**Results for the minimum direct gaps of crystals that contain lithium**

For 11 crystals that contain lithium, the minimum direct gaps were computed at the r2SCAN level with GPAW 26.7.0. The values are given in the table. The calculations were carried out on structures relaxed with PBE+D3(BJ). Unlike the other columns, the mean atomic mass was derived from the formula rather than calculated.

| crystal | structure | mean atomic mass (u) | minimum direct gap (eV) |
|---|---|---|---|
| Li2P3 | C2/m | 21.36 | 1.09 |
| LiInNCl | R3m | 42.80 | 1.44 |
| LiGaBr4 | Cmmm | 66.05 | 1.51 |
| LiInBr4 | Cmmm | 73.56 | 2.01 |
| LiScBr4 | Cmmm | 61.92 | 2.45 |
| LiAsNF | R3m | 28.72 | 2.78 |
| LiBiBr4 | C2/m | 89.26 | 2.94 |
| LiGaNCl | R3m | 31.53 | 2.95 |
| LiAlBr4 | Cmmm | 58.92 | 3.05 |
| LiYNCl | R3m | 36.33 | 3.90 |
| LiAlNCl | R3m | 20.84 | 5.04 |

Among these crystals, the minimum direct gap was largest for LiAlNCl, with 5.04 eV, and smallest for Li2P3, with 1.09 eV. We found no systematic connection between the mean atomic mass and the minimum direct gap here. Along the series LiAlNCl 5.04 eV, LiGaNCl 2.95 eV, LiInNCl 1.44 eV, in which one element was replaced by the next one down its group, the minimum direct gap fell at every step.